### Electron affinity and band gap for a set of single layers

Below are calculated values of the electron affinity and band gap for 11 single layers. The method is PBEsol+SOC, and the program is GPAW. The geometry of each crystal was relaxed beforehand, using PBEsol.

```
crystal   electron affinity (eV)  band gap (eV)
Ti2SeS3                      5.9           0.32
AlGaPBr                      4.9           0.42
Al2PBr                       4.4           0.45
AlBSb2                       4.2           0.67
AlBAs2                       3.7           1.44
AlBP2                        3.7           1.63
ZrCl2                        3.0           0.98
Zr3Cl4F2                     2.9           1.10
Zr3Cl2F4                     2.9           1.26
Zr3ClF5                      2.8           1.40
ZrF2                         2.7           1.54
```

At the top of the range in band gap stands AlBP2, with 1.63 eV. At the bottom stands Ti2SeS3, with 0.32 eV. In most cases, a larger band gap goes with a smaller electron affinity. Compare AlBAs2 with Zr3Cl4F2. The band gap is larger for AlBAs2 (1.44 eV) than for Zr3Cl4F2 (1.10 eV). Still, the electron affinity of AlBAs2 is larger, at 3.7 eV against 2.9 eV. The mean band gap is 1.32 eV for the 4 crystals that contain fluorine. It is 0.84 eV for the remaining crystals.